The table lists the maximum zone-centre phonon frequency without LO shift, mean nearest-neighbour distance, Young's modulus and Poisson's ratio of 16 crystals of three elements, calculated with SevenNet-l3i5 in SevenNet.

```
crystal    structure  max. phonon at Γ, no LO shift (cm⁻¹)  mean nearest-neighbour distance (Å)  Young's modulus (GPa)  Poisson's ratio
AlInTe2         R-3m                                 214.8                                 2.99                   36.0             0.31
CuAu5Sn6       P-3m1                                 165.5                                 2.81                   41.2             0.40
Be2Cd3Te5        R3m                                 445.3                                 2.66                   38.7             0.34
Ti3MoSi4          Pm                                 450.1                                 2.48                  196.1             0.32
NiRuGe4         R-3m                                 237.0                                 2.47                   22.0             0.47
Al4As3P         Amm2                                 390.1                                 2.43                   85.3             0.30
Zn6TeS5         P3m1                                 318.5                                 2.38                   58.3             0.35
AlCo4Ge        P-6m2                                 360.2                                 2.37                  166.1             0.36
ZrMoN2         P-3m1                                 407.8                                 2.26                  241.3             0.38
CoAgP4        P2_1/c                                 480.7                                 2.24                   84.8             0.39
ZrMoN2         P-6m2                                 695.3                                 2.23                  260.1             0.36
GaCuS2      P6_3/mmc                                 431.0                                 2.23                   47.5             0.38
Zr7P4O8          P-1                                 616.9                                 2.21                  113.6             0.33
LuTaO4          Cmmm                                 787.7                                 2.03                  212.6             0.31
RuGe3O8         Immm                                 764.9                                 1.92                  283.8             0.28
Al4GeO8         C2/m                                 858.6                                 1.81                  236.7             0.27
```

The data show a general trend of maximum zone-centre phonon frequency without LO shift rising with Young's modulus. For ZrMoN2 (P-3m1) and Zr7P4O8 the trend does not hold: ZrMoN2 (P-3m1) has the higher Young's modulus (241.3 GPa, 113.6 GPa for Zr7P4O8), and its maximum zone-centre phonon frequency without LO shift of 407.8 cm⁻¹ is lower than the 616.9 cm⁻¹ of Zr7P4O8. RuGe3O8 has the highest Young's modulus in the table (283.8 GPa), and NiRuGe4 has the lowest Young's modulus (22.0 GPa).